Maximum atomic spin moment and mean nearest-neighbour distance of films that contain manganese

Using Quantum ESPRESSO 7.5 at the PBE level, we obtain the maximum atomic spin moment and mean nearest-neighbour distance for 10 films that contain manganese. The table below summarizes them.

```
crystal              crystal structure                    film  max. spin moment of an atom (μB)  mean nearest-neighbour distance (Å)
ScMnAu4(010)                      C2/m                   7.2 Å                              4.08                                2.737
MnCoPb(11-20)                 P6_3/mmc                   6.7 Å                              3.63                                2.635
Nb3Mn3Bi2As4(10-10)                  –  9 Å, Bi at the surface                              3.39                                2.562
MnNi3Pt(100)                         –  8 Å, Mn at the surface                              3.73                                2.503
MnFeNiPd(100)                     Ama2                   8.6 Å                              3.76                                2.481
MnAlNi(11-20)                 P6_3/mmc                   6.2 Å                              3.32                                2.444
MnIrSi(010)                       Pnma                   5.8 Å                              3.56                                2.432
MnSi(001)                        P2_13                   9.1 Å                              2.67                                2.333
Mn3CrB4(001)                         –  8 Å, Cr at the surface                              1.83                                1.935
V3Mn2O10(001)                        –  7 Å, Mn at the surface                              3.15                                1.853
```

The table shows a general tendency for the mean nearest-neighbour distance to rise as the maximum atomic spin moment rises. One exception concerns MnFeNiPd(100) and MnCoPb(11-20): MnFeNiPd(100) has the larger maximum atomic spin moment, 3.76 μB compared with 3.63 μB, but its mean nearest-neighbour distance, 2.481 Å, is smaller than the 2.635 Å of MnCoPb(11-20). For the mean nearest-neighbour distance, ScMnAu4(010) marks the upper end of the table at 2.737 Å, and V3Mn2O10(001) marks the lower end at 1.853 Å.